Each row of the table is one of 8 crystals of space group P-4m2 that contain selenium, and the columns give the lattice parameter a, band gap, formation energy and density. These values were obtained by calculation with LDA in SIESTA 5.4.2.

```
crystal	a (Å)	band gap (eV)	formation energy (eV/atom)	density (g/cm³)
ZrTiSe4	4.4945	0.00	-0.982	5.8
LiInSe2	4.1234	1.19	-0.875	4.7
ZnCdSe2	4.1105	0.83	-0.535	5.6
Al3AgAs2Se2	3.9763	1.14	-0.512	4.4
Pb2SeO	4.7997	0.00	-0.454	9.2
InCuSe2	4.1115	0.00	-0.350	5.8
In3AgAs2Se2	4.2622	0.00	-0.273	5.7
InAuSe2	4.2634	0.00	-0.156	7.2
```

- The largest lattice parameter a belongs to Pb2SeO (4.7997 Å), the smallest to Al3AgAs2Se2 (3.9763 Å).
- As a rough rule, crystals with a larger lattice parameter a also tend to have a higher density.
- Not every pair follows this rule. In3AgAs2Se2 has a larger lattice parameter a than InCuSe2 (4.2622 Å against 4.1115 Å), yet its density is lower: 5.7 g/cm³ against 5.8 g/cm³.